I used GPAW 26.7.0 with PBEsol to calculate the density and maximum atomic spin moment of 11 crystals of three elements. The table collects the results.

| crystal | structure | density (g/cm³) | max. spin moment of an atom (μB) |
|---|---|---|---|
| MnCr2O4 | spinel | 4.96 | 4.252 |
| MnAlPt2 | Heusler | 13.61 | 3.594 |
| MnInO3 | P6_3/mmc | 6.27 | 3.336 |
| MnRhAs | P-62m | 9.04 | 3.187 |
| MgCr2O4 | spinel | 4.40 | 2.716 |
| Co5NiIr2 | C2/m | 13.27 | 1.809 |
| Co2NiRh | Pmm2 | 10.13 | 1.808 |
| GeNi2O4 | spinel | 6.08 | 1.573 |
| CoNiH2 | P4/mmm | 8.04 | 1.003 |
| CeAuSn | P6_3mc | 10.53 | 0.765 |
| BaTiGa4 | P6/mmm | 6.09 | 0.499 |

Of the crystals listed, MnCr2O4 has the largest maximum atomic spin moment (4.252 μB) and BaTiGa4 the smallest maximum atomic spin moment (0.499 μB). Knowing the density of a crystal in this table tells little about its maximum atomic spin moment.